## Films with (11-20) faces: surface energy and mean nearest-neighbour distance

The surface energy and mean nearest-neighbour distance of 17 films with (11-20) faces were computed with SevenNet-l3i5 in SevenNet 0.13.0. The table collects the results.

```
crystal         crystal structure   film  surface energy (J/m²)  mean nearest-neighbour distance (Å)
TaMoC2(11-20)               P-6m2  7.3 Å                   2.93                               2.1278
Co3Ge2(11-20)               P-6m2  7.7 Å                   1.31                               2.3384
MgGeO3(11-20)                 R-3  5.0 Å                   1.16                               1.8828
Fe2TeSe(11-20)              P-6m2  4.0 Å                   0.54                               2.5261
MnTe(11-20)             NiAs type  4.2 Å                   0.21                               2.8027
HfMoCN(11-20)                P3m1  4.5 Å                   2.24                               2.0543
MgZn2S3(11-20)               P3m1  3.9 Å                   0.36                               2.2753
ZnPbPN(11-20)                P3m1  3.8 Å                   0.33                               2.0877
MoN(11-20)                WC type  5.7 Å                   1.76                               2.0730
Si2GeC(11-20)                 R3m  3.4 Å                   0.83                               1.9867
ZrHfCN(11-20)                 R3m  9.7 Å                   2.64                               2.1894
ZnGeN2(11-20)                P3m1  7.9 Å                   1.05                               1.8725
CoNiAs2(11-20)              P-3m1  3.6 Å                   0.67                               2.3294
HfNbCN(11-20)                P3m1  6.2 Å                   2.43                               2.1216
MnCoN2(11-20)                 R3m  7.4 Å                   1.09                               1.8018
GaCuO2(11-20)            P6_3/mmc  4.5 Å                   0.90                               1.8518
NbP(11-20)                WC type  6.6 Å                   2.11                               2.5063
```

TaMoC2(11-20) has the highest surface energy, at 2.93 J/m², and MnTe(11-20) the lowest, at 0.21 J/m². The mean nearest-neighbour distance and the surface energy show no clear relation in this table. The mean nearest-neighbour distance of HfMoCN(11-20) (2.0543 Å) is close to that of ZnPbPN(11-20) (2.0877 Å). The surface energy, however, is 2.24 J/m² for HfMoCN(11-20) and 0.33 J/m² for ZnPbPN(11-20). Crystals that contain hafnium (3 of them) have a mean surface energy of 2.44 J/m², compared with 1.09 J/m² for the others.